Results for crystals of space group P-3m1: minimum optical phonon frequency, maximum zone-centre phonon frequency without LO shift and elastic constant C33

The table below lists the minimum optical phonon frequency, maximum zone-centre phonon frequency without LO shift and elastic constant C33 of 10 crystals of space group P-3m1. I calculated all values with SevenNet-0 in SevenNet.

```
crystal     min. optical phonon at Γ (cm⁻¹)  max. phonon at Γ, no LO shift (cm⁻¹)  C33 (GPa)
ZnSn2Te3                             −39.15                                146.58       65.7
Mn3Co2Ni                              77.86                                212.06      181.4
HfTiIn2Si2                            18.11                                220.56      184.8
Co2NiGe6                              49.31                                233.00      140.2
MnCr2Sb3                              53.92                                251.30       98.1
Co3Cu2                               −67.37                                274.91      321.1
FeNi3Si2                             113.37                                343.47      311.6
Co2PdSi6                              52.37                                410.02      216.8
Sc2InN3                              123.55                                569.09      299.9
Sc3C2F                               −89.36                                633.61      192.4
```

In this table Co3Cu2 has the highest elastic constant C33, 321.1 GPa, and ZnSn2Te3 the lowest, 65.7 GPa. In most cases, the crystal with the higher elastic constant C33 also has the higher maximum zone-centre phonon frequency without LO shift. Not every pair follows this. For Co3Cu2 the elastic constant C33 is 321.1 GPa and for Sc3C2F it is 192.4 GPa, so Co3Cu2 has the higher elastic constant C33, yet the maximum zone-centre phonon frequency without LO shift of Co3Cu2, 274.91 cm⁻¹, is lower than that of Sc3C2F, 633.61 cm⁻¹. A further exception is Mn3Co2Ni against MnCr2Sb3: Mn3Co2Ni has the higher elastic constant C33 (181.4 GPa versus 98.1 GPa), but its maximum zone-centre phonon frequency without LO shift is lower, at 212.06 cm⁻¹ compared with 251.30 cm⁻¹.

In the table I list one phonon frequency as negative. That is how an imaginary frequency is written, and it means the structure is not stable in this form.